## Calculated Debye temperature, Poisson's ratio and minimum optical phonon frequency of crystals of four elements

Here 13 crystals of four elements are set out with their Debye temperature, Poisson's ratio and minimum optical phonon frequency. None of these figures is measured: each was computed with MACE-MPA-0 in MACE.

| crystal | elastic Debye temperature (K) | Poisson's ratio | min. optical phonon at Γ (cm⁻¹) |
|---|---|---|---|
| MnWAsP (P3m1) | 429.4 | 0.256 | 134.7 |
| ZnHg3Se2S2 (P3m1) | 153.5 | 0.366 | 19.2 |
| Hf2Ti2VN5 (I4/mmm) | 547.9 | 0.292 | 91.0 |
| MgZnCu2O4 (Pmmm) | 444.8 | 0.372 | -210.3 |
| Sr2SnPbO6 (Fm-3m) | 328.7 | 0.364 | -193.3 |
| LaScSi2O7 (C2) | 529.4 | 0.312 | 79.1 |
| LiTa2AgO6 (R3) | 412.8 | 0.258 | 62.8 |
| Hf2Ti2AlN5 (Imm2) | 602.4 | 0.273 | 89.1 |
| Ba3Nb2SnO9 (P-3m1) | 334.6 | 0.310 | -110.4 |
| Mg6ZnCdSe8 (C2/m) | 332.2 | 0.257 | 49.8 |
| CsLaNi4As4 (C2/m) | 226.3 | 0.347 | 39.9 |
| Cs4SnPb3Br12 (Im-3m) | 131.1 | 0.324 | -27.3 |
| CdSnAsP (R3m) | 194.2 | 0.346 | 52.4 |

No crystal in the table exceeds the minimum optical phonon frequency of MnWAsP, which is 134.7 cm⁻¹, and none falls below that of MgZnCu2O4, which is -210.3 cm⁻¹. The minimum optical phonon frequency and the Poisson's ratio broadly move in opposite directions: the crystals with a higher minimum optical phonon frequency are, for the most part, those with a lower Poisson's ratio.

Compare Hf2Ti2VN5 with Mg6ZnCdSe8: Hf2Ti2VN5 has the higher minimum optical phonon frequency, 91.0 cm⁻¹ as against 49.8 cm⁻¹, and yet its Poisson's ratio (0.292) is higher than that of Mg6ZnCdSe8 (0.257). Of the crystals listed, 5 contain oxygen. Their mean minimum optical phonon frequency is -74.4 cm⁻¹, against 56.1 cm⁻¹ for the others.

Where a phonon frequency is listed as negative, it is in fact imaginary. Such a mode indicates that this form of the structure is unstable.